We use LAMMPS 22 Jul 2025 with EAM to calculate the mean nearest-neighbour distance and surface energy of 10 films with (110) faces that contain nickel. The table shows the results.

```
crystal       crystal structure    film  mean nearest-neighbour distance (Å)  surface energy (J/m²)
NiPdPt2(110)               Pmmm   6.7 Å                               2.6050                    2.1
AlNi(110)             CsCl type  10.0 Å                               2.4374                    1.9
Ni5Pt(110)                 Pmmm   6.3 Å                               2.4904                    2.1
CoNiPt(110)                I4mm   9.3 Å                               2.4916                    2.4
Ta2Ni3(110)              P4/nmm   8.9 Å                               2.4576                    2.0
FeNi2(110)               I4/mmm   3.5 Å                               2.4314                    1.9
FeNi5(110)                 Pmmm   6.0 Å                               2.4491                    1.6
Fe3Ni2(110)              I4/mmm   3.5 Å                               2.4855                    1.7
Ni3Pt(110)               P4/mmm   5.6 Å                               2.4967                    2.2
FeNi(110)                P4/nmm   5.3 Å                               2.4276                    1.8
```

At 2.4 J/m², the surface energy of CoNiPt(110) is the highest surface energy in the table. The lowest surface energy belongs to FeNi5(110), with 1.6 J/m². As a rule, the table shows a higher surface energy for crystals whose mean nearest-neighbour distance is larger.

Compared with AlNi(110), Fe3Ni2(110) goes against the trend. It has a larger mean nearest-neighbour distance, 2.4855 Å instead of 2.4374 Å, and still its surface energy of 1.7 J/m² is lower than the 1.9 J/m² of AlNi(110). Taking the 4 crystals that contain platinum as one group, we obtain a mean surface energy of 2.2 J/m². The other crystals give 1.8 J/m². CoNiPt(110) and Fe3Ni2(110) have nearly the same mean nearest-neighbour distance (2.4916 Å and 2.4855 Å), but their surface energies differ clearly (2.4 J/m² and 1.7 J/m²).